# Maximum atomic spin moment, change in volume per atom and distance to the site's neighbours of point defects in crystals that contain cobalt from calculation

We calculated the maximum atomic spin moment, change in volume per atom and distance to the site's neighbours of 12 point defects in crystals that contain cobalt using PBEsol as implemented in the unnamed code, and the results are collected in the following table.

| crystal | crystal structure | defect | max. spin moment of an atom (μB) | change in volume (%) | mean distance to neighbours (Å) |
|---|---|---|---|---|---|
| Co4Pd3 | C2/m | 11.1% Cu | 1.83 | -1.277 | 2.6187 |
| MnFe2Co | P4mm | 25% Ti | 2.58 | 1.931 | 2.4701 |
| CoAg | R-3m | Mg-doped, cell of 32 atoms | 1.78 | -0.186 | 2.6780 |
| Co | fcc | W-doped, cell of 27 atoms | 1.67 | 1.295 | 2.4949 |
| Ca2Co2O5 | Pbam | Pb-doped, cell of 36 atoms | 1.60 | 4.573 | 2.1846 |
| FeCo4Ni4 | I4/mmm | Pt-doped, cell of 27 atoms | 2.62 | 2.045 | 2.5124 |
| Mn2Co2N | Cmmm | H-doped, cell of 25 atoms | 2.16 | -1.093 | 1.8730 |
| CoNiPtRu | P4mm | 12.5% Cu | 1.05 | 0.274 | 2.6069 |
| MnCo2Sn | Heusler | Ni-doped, cell of 32 atoms | 3.22 | 0.462 | 2.5759 |
| Fe8Co3Ni | Pm-3m | As-doped, cell of 24 atoms | 2.70 | 0.539 | 2.3549 |
| AlFeCo2 | Heusler | Ga-doped, cell of 32 atoms | 2.75 | 0.061 | 2.4400 |
| Co3W | P6_3/mmc | Pt-doped, cell of 24 atoms | 0.36 | 2.148 | 2.5693 |

Within this table, the change in volume per atom and the maximum atomic spin moment show no clear relation to each other. Of all entries, Ni-doped MnCo2Sn shows the largest maximum atomic spin moment, 3.22 μB, and Pt-doped Co3W the smallest, 0.36 μB. A mean maximum atomic spin moment of 2.66 μB is found for the 4 crystals that contain iron, against 1.71 μB for the remaining crystals.